### Summary of elastic constant C13 and elastic constant C11 for crystals of space group R3m

Calculations with PET-OMAD-S, carried out in UPET, provide the elastic constant C13 and elastic constant C11 of the 14 crystals of space group R3m listed below. The mean atomic mass listed in the table is obtained from the formula and not from the calculations.

| crystal | C13 (GPa) | C11 (GPa) | mean atomic mass (u) |
|---|---|---|---|
| Li3GaIn | 7 | 86.3 | 41 |
| Si6SnPb | 41 | 114.3 | 62 |
| Hf2Ti2C3N | 132 | 466.7 | 63 |
| MgRuAs2 | 47 | 54.2 | 69 |
| Ti2Ta2NbSi5 | 129 | 205.9 | 69 |
| K2Ba3SrCa2 | 8 | 15.3 | 82 |
| Zn8Hg2Te4SeS5 | 38 | 85.0 | 84 |
| K2Ba3Sr2Ca | 4 | 14.8 | 88 |
| AlIn4Sb3As2 | 27 | 80.0 | 100 |
| Cd4HgRh2Si | 57 | 123.7 | 111 |
| Cd4Hg4TeSe4S3 | 37 | 75.9 | 112 |
| Ge2Pb5C3 | 41 | 80.5 | 122 |
| Hg5Se4S | 36 | 75.1 | 135 |
| TlBiTeSe | 26 | 64.5 | 155 |

In general, crystals with a higher elastic constant C11 also have a higher elastic constant C13, although the relation is not strict. One exception is Li3GaIn, compared with MgRuAs2. Although the elastic constant C11 of Li3GaIn is higher (86.3 GPa against 54.2 GPa), its elastic constant C13 (7 GPa) is lower than that of MgRuAs2 (47 GPa). The highest elastic constant C13 in the table belongs to Hf2Ti2C3N (132 GPa). The lowest belongs to K2Ba3Sr2Ca (4 GPa).